Calculated formation energy and lattice parameter a for crystals of space group F-43m that contain sulfur

For 6 crystals of space group F-43m that contain sulfur, the formation energy and lattice parameter a were obtained from LDA calculations carried out in VASP 6.6.1, and the results are compiled below. The values of the mean atomic mass are derived from the composition alone and are not results of the calculations.

```
crystal    formation energy (eV/atom)   a (Å)  mean atomic mass (u)
Zn4SO7                         -1.255   8.131                    34
CaMgCo4S8                      -0.854   9.748                    40
MgSc4CdS8                      -1.808  10.537                    41
Co4NiCuS8                      -0.687   9.193                    44
Tm4MgHgS8                      -1.606  10.893                    83
Tm4CdHgS8                      -1.488  10.934                    89
```

The upper end of the lattice parameter a range is occupied by Tm4CdHgS8 (10.934 Å) and the lower end by Zn4SO7 (8.131 Å). In most cases, the mean atomic mass is higher where the lattice parameter a is larger.

An exception is provided by CaMgCo4S8 and Co4NiCuS8: CaMgCo4S8 has the larger lattice parameter a (9.748 Å against 9.193 Å), yet its mean atomic mass is lower (40 u against 44 u). The mean lattice parameter a is 10.393 Å for the 3 members that contain magnesium and 9.419 Å for the remainder of the set.